Using UPET with PET-OMAD-S, we computed the density and volume per atom of 7 crystals of space group R-3m. The table summarizes the results. No calculation is needed for the mean atomic mass, which the formula fixes.

| crystal | mean atomic mass (u) | density (g/cm³) | volume per atom (Å³) |
|---|---|---|---|
| B6As | 20 | 3.6 | 9.2 |
| Mg2AsBr | 51 | 3.8 | 22.4 |
| ZrTiO4 | 34 | 5.6 | 10.0 |
| KBiTe2 | 126 | 5.8 | 36.2 |
| GeSnSe2 | 87 | 6.1 | 23.8 |
| Pb4TeS3 | 132 | 7.9 | 27.5 |
| Hf2Ti3N5 | 57 | 9.3 | 10.2 |

On the whole, entries whose volume per atom is larger also show a higher mean atomic mass. Despite a volume per atom of 22.4 Å³, larger than the 10.2 Å³ of Hf2Ti3N5, Mg2AsBr has a mean atomic mass of 51 u, which is lower than the 57 u of Hf2Ti3N5. The largest volume per atom in the table belongs to KBiTe2 (36.2 Å³), the smallest to B6As (9.2 Å³).